Point defects in crystals that contain silicon, with calculated substitution energy, change in volume per atom, maximum gap near the Fermi level and distance to the site's neighbours

Values of substitution energy, change in volume per atom, maximum gap near the Fermi level and distance to the site's neighbours for 10 point defects in crystals that contain silicon. They were calculated in GPAW with PBEsol.

```
crystal	crystal structure	defect	substitution energy (eV)	change in volume (%)	max. gap near the Fermi level (eV)	mean distance to neighbours (Å)
SiC	zinc blende	N-doped, cell of 54 atoms	-0.920	-0.52	1.222	1.92
SiC3	P3m1	In-doped, cell of 36 atoms	5.544	2.67	0.639	2.03
ZrSiC2	P6_3mc	Nb-doped, +1% biaxial strain in the (0001) plane, cell of 32 atoms	0.488	-0.49	0.814	2.05
SiGe3O8	C2/m	Bi-doped, cell of 36 atoms	4.710	4.90	0.810	2.13
SiS2	I-42d	Ni-doped, cell of 24 atoms	3.046	-1.29	1.770	2.14
Si	diamond	Al-doped, cell of 32 atoms	0.882	0.77	0.391	2.43
Si3Ge5	R3m	Al-doped, cell of 32 atoms	0.455	0.70	0.300	2.44
SiGe	wurtzite	Al-doped, cell of 36 atoms	0.390	0.53	0.294	2.45
Si3GeSn	Cm	Sb-doped, cell of 30 atoms	0.613	-0.16	0.445	2.60
Sr2Ca2SiGe	Pmn2_1	La-doped, cell of 24 atoms	0.330	0.42	0.340	3.03
```

Maximum gap near the Fermi level ranges from 0.294 eV for Al-doped SiGe to 1.770 eV for Ni-doped SiS2. There is a tendency here. Crystals with a larger distance to the site's neighbours usually have a smaller maximum gap near the Fermi level. Ni-doped SiS2 goes against this: its distance to the site's neighbours is larger than that of In-doped SiC3 (2.14 Å against 2.03 Å), yet its maximum gap near the Fermi level is larger (1.770 eV against 0.639 eV). The 5 crystals that contain germanium have a mean maximum gap near the Fermi level of 0.438 eV. The others have a mean maximum gap near the Fermi level of 0.967 eV. Compare Bi-doped SiGe3O8 with Ni-doped SiS2. Distance to the site's neighbours: 2.13 Å and 2.14 Å, nearly the same. Maximum gap near the Fermi level: 0.810 eV and 1.770 eV, clearly different.

The energies listed assume neutral defects and the pure elements as the source and sink of atoms.